## Table of ionisation energy, band gap and electron affinity for films with (11-20) faces

The following table contains the calculated ionisation energy, band gap and electron affinity for 20 films with (11-20) faces. All values were obtained with HISS in the unnamed code. Structural relaxation had been carried out beforehand with HSE06, and those structures were used without change.

| crystal | crystal structure | film | ionisation energy (eV) | band gap (eV) | electron affinity (eV) |
|---|---|---|---|---|---|
| In4AsP3(11-20) | P3m1 | 4.2 Å | 6.21 | 2.860 | 3.3 |
| Mg2CdHgTe4(11-20) | P3m1 | 9.2 Å | 6.16 | 2.635 | 3.5 |
| SrTa2O6(11-20) | P-31m | 7.9 Å | 9.26 | 6.654 | 2.6 |
| ZnTe(11-20) | P6_422 | 5.0 Å | 5.59 | 2.103 | 3.5 |
| ZnSiO3(11-20) | R-3 | 4.8 Å | 8.64 | 5.566 | 3.1 |
| CuScO2(11-20) | R-3m | 4.8 Å | 5.26 | 3.828 | 1.4 |
| La2MgHfO6(11-20) | R-3 | 8.6 Å | 7.17 | 5.643 | 1.5 |
| ZnSe(11-20) | R3m | 4.0 Å | 6.85 | 3.944 | 2.9 |
| CoAs2O6(11-20) | P-31m | 9.6 Å | 9.35 | 4.741 | 4.6 |
| La2MgMnO6(11-20) | R-3 | 8.2 Å | 7.51 | 3.709 | 3.8 |
| SrMg2As2(11-20) | P-3m1 | 13.2 Å | 4.82 | 2.214 | 2.6 |
| Y2ZnNiO6(11-20) | R-3 | 5.4 Å | 7.98 | 2.600 | 5.4 |
| ZrZnN2(11-20) | P3m1 | 6.5 Å | 5.25 | 3.714 | 1.5 |
| RbGaSbH(11-20) | P3m1 | 6.5 Å | 4.24 | 1.776 | 2.5 |
| InHgPSe(11-20) | R3m | 6.3 Å | 6.05 | 2.010 | 4.0 |
| Al2Ga3SbP4(11-20) | R3m | 3.9 Å | 6.25 | 2.762 | 3.5 |
| ZnAlPS(11-20) | R3m | 17.2 Å | 6.63 | 3.002 | 3.6 |
| MgTiO3(11-20) | R3c | 10.1 Å | 8.71 | 5.334 | 3.4 |
| MgZn2P2(11-20) | P-3m1 | 9.8 Å | 5.13 | 1.524 | 3.6 |
| ZnInAsSe(11-20) | R3m | 16.7 Å | 5.80 | 1.846 | 4.0 |

Crystals with a higher ionisation energy generally had a larger band gap, although the trend was not strict. Compared with CuScO2(11-20), Y2ZnNiO6(11-20) had a higher ionisation energy (7.98 eV against 5.26 eV) but a smaller band gap (2.600 eV against 3.828 eV), contrary to the trend. An additional deviation was observed between Mg2CdHgTe4(11-20) and ZrZnN2(11-20). Compared with ZrZnN2(11-20), Mg2CdHgTe4(11-20) showed a higher ionisation energy (6.16 eV against 5.25 eV), while its band gap was smaller (2.635 eV against 3.714 eV). Averaged over the 8 crystals that contain oxygen, the band gap was 4.759 eV, whereas the average over the rest was 2.532 eV.